### Crystals of space group R3m: maximum zone-centre phonon frequency without LO shift and volume per atom

This entry records calculated maximum zone-centre phonon frequency without LO shift and volume per atom for 13 crystals of space group R3m. All values were obtained with MACE-MPA-0 as implemented in MACE 0.3.16.

| crystal | max. phonon at Γ, no LO shift (cm⁻¹) | volume per atom (Å³) |
|---|---|---|
| ZnCuTeS | 266 | 23.099 |
| Si2GeSnO8 | 1145 | 20.937 |
| Ta2Co9W | 280 | 11.994 |
| BaHfO2 | 570 | 20.035 |
| InBAsP | 532 | 20.153 |
| HgSnCO | 559 | 17.136 |
| GaAuTe2 | 197 | 32.043 |
| Hf2Si3Sn2C3 | 765 | 16.415 |
| GaIn3Sb4 | 190 | 34.536 |
| AlGa2In2P5 | 421 | 23.142 |
| ZrSi6C7 | 853 | 11.347 |
| InAlSb2 | 289 | 32.883 |
| Mg4CdTe5 | 249 | 34.786 |

Crystals with a higher maximum zone-centre phonon frequency without LO shift tend to have a smaller volume per atom. Comparing Si2GeSnO8 with Ta2Co9W gives a counterexample. The maximum zone-centre phonon frequency without LO shift is higher for Si2GeSnO8 (1145 cm⁻¹ against 280 cm⁻¹), while the volume per atom is larger (20.937 Å³ against 11.994 Å³). For the 3 entries that contain carbon, the volume per atom averages 14.966 Å³. The remaining entries average 25.361 Å³.